Given below are elastic constant C11, band gap and density of 6 crystals that contain sulfur, as calculated with LDA using CP2K 2026.2.

| crystal | structure | C11 (GPa) | band gap (eV) | density (g/cm³) |
|---|---|---|---|---|
| Na3PS4 | I-43m | 61 | 1.917 | 2.4 |
| TiSn3S8 | R-3m | 85 | 0.253 | 4.3 |
| SnPb2SeS2 | I4/mmm | 109 | 0.000 | 7.5 |
| Sn2Se3S | P3m1 | 120 | 0.316 | 5.9 |
| PbS | rock salt | 163 | 0.000 | 8.1 |
| SnPbCS | P3m1 | 171 | 0.000 | 6.7 |

The mean band gap is 0.000 eV for the 3 crystals that contain lead and 0.829 eV for all others. A higher density mostly goes with a smaller band gap here. Against this trend, the band gap of Sn2Se3S (0.316 eV) is larger than that of TiSn3S8 (0.253 eV), even though the density of Sn2Se3S (5.9 g/cm³) is higher than that of TiSn3S8 (4.3 g/cm³).